This section reports the maximum gap near the Fermi level and defect formation energy of 12 point defects in crystals that contain aluminium. The values were computed at the LDA level using Quantum ESPRESSO.

```
crystal    crystal structure                                                                               defect  max. gap near the Fermi level (eV)  defect formation energy (eV)
Al5GaN6                   Cm                                    Ga-on-Al antisite (site 1 of 5), cell of 36 atoms                                3.78                          1.91
AlGaO3                  C2/m                                  O vacancy (next to 3 Al and 1 Ga), cell of 29 atoms                                2.61                          5.86
GaAlN2                  P3m1                                                     H interstitial, cell of 37 atoms                                2.41                          3.06
Al2GaInS6                 R3                                           Al vacancy (site 2 of 2), cell of 29 atoms                                1.31                          5.94
LiAlSe2                 R-3m                                                         Se vacancy, cell of 27 atoms                                1.10                          3.47
Al4AsP3                 Amm2  Al vacancy (next to 4 P), −1.2% biaxial strain in the (001) plane, cell of 31 atoms                                0.84                          5.17
ScAlN2                  R-3m                 Sc vacancy, +2% biaxial strain in the (0001) plane, cell of 31 atoms                                0.83                          9.75
GaAlP2                 P-4m2                                           P vacancy (next to 4 Al), cell of 31 atoms                                0.75                          4.11
AlAs                wurtzite                                                  As-on-Al antisite, cell of 36 atoms                                0.69                          3.15
Al3As2P                 P3m1                                            P vacancy (site 1 of 2), cell of 35 atoms                                0.57                          4.21
Al4GaAs5                Imm2                                 As vacancy (next to 2 Al and 2 Ga), cell of 29 atoms                                0.53                          3.68
Al3Sb2As                Imm2                                                         Sb vacancy, cell of 29 atoms                                0.45                          3.49
```

No clear trend connects the defect formation energy with the maximum gap near the Fermi level here. The defects are neutral. Their energies refer to atoms exchanged with the pure elements.